The data set covers 14 crystals of three elements. For each crystal it gives elastic constant C12 and density of states near the Fermi level, calculated with r2SCAN using the unnamed code.

| crystal | structure | C12 (GPa) | DOS within 0.2 eV of the Fermi level (states/eV per atom) |
|---|---|---|---|
| IrWGe2 | Heusler | 150.64 | 0.55 |
| GaRh5P | P4/mmm | 187.60 | 0.68 |
| HfZn3Ga3 | R-3m | 57.08 | 0.25 |
| Al2RhRu | Heusler | 128.36 | 0.25 |
| AlCo2W | P4/mmm | 118.07 | 0.36 |
| V2FeW | Heusler | 138.91 | 0.39 |
| InAuPd2 | P-3m1 | 109.75 | 0.39 |
| W3P2C | R32 | 178.66 | 0.40 |
| Nb4GeC3 | P-43m | 134.24 | 0.42 |
| VRuGe2 | Heusler | 129.56 | 0.30 |
| ZrMo3N4 | P-6m2 | 212.71 | 0.41 |
| NbMoN | P3m1 | 135.56 | 0.62 |
| ZrTiC2 | I4_1/amd | 115.64 | 0.13 |
| LiMgSb | P4/nmm | 24.36 | 0.13 |

Where the elastic constant C12 is higher, the density of states near the Fermi level is usually higher too. Al2RhRu and InAuPd2 run against this tendency. The elastic constant C12 of Al2RhRu is higher, at 128.36 GPa against 109.75 GPa. Yet its density of states near the Fermi level is lower, at 0.25 states/eV per atom against 0.39 states/eV per atom. W3P2C and NbMoN likewise break the pattern. The elastic constant C12 is higher for W3P2C (178.66 GPa) than for NbMoN (135.56 GPa). The density of states near the Fermi level of W3P2C (0.40 states/eV per atom) is still lower than that of NbMoN (0.62 states/eV per atom). The elastic constant C12 ranges from 24.36 GPa for LiMgSb to 212.71 GPa for ZrMo3N4.